The table below lists the band gap and volume per atom of 10 crystals that contain chlorine, calculated with LAK in VASP 6.6.1.

| crystal | band gap (eV) | volume per atom (Å³) |
|---|---|---|
| SrCl2 (fluorite) | 5.885 | 28.7 |
| BaCl2 (P-62m) | 5.124 | 30.2 |
| Cs2NaAlCl6 (Fm-3m) | 5.078 | 26.9 |
| CsSrBr2Cl (Pm) | 4.948 | 40.5 |
| Cs2ZrCl6 (Fm-3m) | 4.128 | 31.2 |
| CdCl2 (Pnnm) | 3.527 | 25.5 |
| Cs2PtCl6 (Fm-3m) | 2.213 | 29.9 |
| In3BrCl2 (P-6m2) | 1.905 | 36.1 |
| AlSbP2Cl2 (P2/m) | 0.000 | 23.2 |
| Cd2AsCl (P3m1) | 0.000 | 31.1 |

A near match in volume per atom (31.2 Å³ for Cs2ZrCl6, 31.1 Å³ for Cd2AsCl) does not carry over to the band gap, which is 4.128 eV for Cs2ZrCl6 and 0.000 eV for Cd2AsCl. No consistent pattern links the band gap to the volume per atom among these crystals.